### Substitution energy and change in volume per atom of germanium-doped crystals, calculated

The table gives substitution energy and change in volume per atom of 14 germanium-doped crystals. These are calculated values, obtained with PBEsol in VASP 6.6.1.

\begin{tabular}{lrrrr}
\hline
crystal & crystal structure & defect & substitution energy (eV) & change in volume (\%) \\
\hline
AlN & wurtzite & Ge-doped, +2.4\% biaxial strain in the (0001) plane, cell of 48 atoms & 7.69 & 1.83 \\
HfTiN2 & Pmmn & Ge-doped, cell of 32 atoms & 5.43 & 1.17 \\
AlInCu2O4 & R-3m & Ge-doped, cell of 32 atoms & 4.45 & 2.56 \\
Ti2CN & P4/mmm & Ge-doped, cell of 32 atoms & 4.33 & 4.16 \\
SiO2 & P4\_2/mnm & Ge-doped, cell of 24 atoms & 3.36 & 2.41 \\
AlGa2P3 & P3m1 & Ge-doped, cell of 24 atoms & 1.47 & 0.26 \\
GaIn2P3 & I-4m2 & Ge-doped, −1\% biaxial strain in the (001) plane, cell of 30 atoms & 1.46 & 0.52 \\
CaMg2Bi2 & P-3m1 & Ge-doped, cell of 30 atoms & 0.71 & -1.84 \\
YSc2InN4 & Pmmm & Ge-doped, cell of 32 atoms & 0.64 & -1.96 \\
AgP2 & P2\_1/c & Ge-doped, cell of 24 atoms & 0.51 & 0.33 \\
Si & diamond & Ge-doped, cell of 32 atoms & 0.03 & 0.34 \\
Be4GaRe & F-43m & Ge-doped, cell of 48 atoms & 0.03 & -0.04 \\
LaAlSi & I4\_1md & Ge-doped, cell of 30 atoms & -0.12 & 0.24 \\
Ga2InN3 & P3m1 & Ge-doped, cell of 24 atoms & -0.32 & -2.10 \\
\hline
\end{tabular}

Crystals with a larger change in volume per atom mostly have a higher substitution energy as well. Ge-doped Si and Ge-doped CaMg2Bi2 go against this. Ge-doped Si has the larger change in volume per atom (0.34 % against -1.84 %), yet its substitution energy is lower: 0.03 eV against 0.71 eV.

The same kind of exception occurs for Ge-doped Ti2CN and Ge-doped AlN. Ge-doped Ti2CN has the larger change in volume per atom, 4.16 % compared with 1.83 %. Its substitution energy, however, is lower, 4.33 eV compared with 7.69 eV. The substitution energy of Ge-doped AlN is the highest in the set (7.69 eV). The substitution energy of Ge-doped Ga2InN3 is the lowest (-0.32 eV).

Note on defects: neutral charge, with atoms exchanged with the pure elements.